## Crystals of space group R-3 and their band gap, volume per atom, formation energy and density

Below are 9 crystals of space group R-3. The columns give their band gap, volume per atom, formation energy and density. These values come from PBE calculations in GPAW.

```
crystal   band gap (eV)  volume per atom (Å³)  formation energy (eV/atom)  density (g/cm³)
MgHfO3              5.0                11.810                     -3.1152             7.05
CaSnO3              3.0                13.787                     -2.2498             4.98
MgGeO3              3.6                10.104                     -2.1106             4.76
La2WS6              0.0                22.409                     -1.2898             5.38
WSO6                1.9                10.271                     -1.1867             6.30
Na2NiO6             0.0                11.049                     -0.6521             3.35
FeCo3Se8            0.0                16.555                     -0.2905             7.23
Ni5CuSe6            0.0                15.776                     -0.2069             7.29
FeCo3Te8            0.0                20.804                     -0.1659             8.34
```

Crystals with a higher formation energy mostly have a smaller band gap. This is a tendency, not a strict rule. Compare MgGeO3 with CaSnO3. The formation energy is higher for MgGeO3, at -2.1106 eV/atom against -2.2498 eV/atom. The band gap of MgGeO3, 3.6 eV, is nevertheless larger than that of CaSnO3, 3.0 eV. Of all crystals here, FeCo3Te8 has the highest formation energy. Its value is -0.1659 eV/atom. The lowest formation energy is that of MgHfO3, at -3.1152 eV/atom.

Calculations with PBE usually underestimate band gaps compared with measurement.